# Table of calculated work function and mean nearest-neighbour distance for films that contain silicon

For 6 films that contain silicon, the work function and mean nearest-neighbour distance given in the table were obtained from PBEsol calculations performed with VASP 6.6.1.

| crystal | crystal structure | film | work function (eV) | mean nearest-neighbour distance (Å) |
|---|---|---|---|---|
| HfMoSi(010) | Pnma | 3.5 Å | 3.99 | 2.4635 |
| Cu3Si(100) | – | 7 Å, Cu at the surface | 4.68 | 2.4244 |
| Pd2SiGe(100) | Pmn2_1 | 3.5 Å | 4.77 | 2.3283 |
| AlIr2Si2(10-10) | P-3m1 | 10.7 Å | 4.96 | 2.3820 |
| Co3Ni2Si10(100) | C2/m | 10.9 Å | 4.98 | 2.2705 |
| NiSi2AsP2(010) | – | 11 Å, As at the surface | 5.22 | 2.2725 |

The work function ranges from 3.99 eV for HfMoSi(010) to 5.22 eV for NiSi2AsP2(010). The mean nearest-neighbour distance tends to decrease as the work function increases, so that crystals whose work function is larger mostly show a smaller mean nearest-neighbour distance. For AlIr2Si2(10-10) and Pd2SiGe(100) the tendency does not hold. With 4.96 eV, the work function of AlIr2Si2(10-10) is larger than the 4.77 eV of Pd2SiGe(100), yet its mean nearest-neighbour distance, 2.3820 Å, is larger than 2.3283 Å.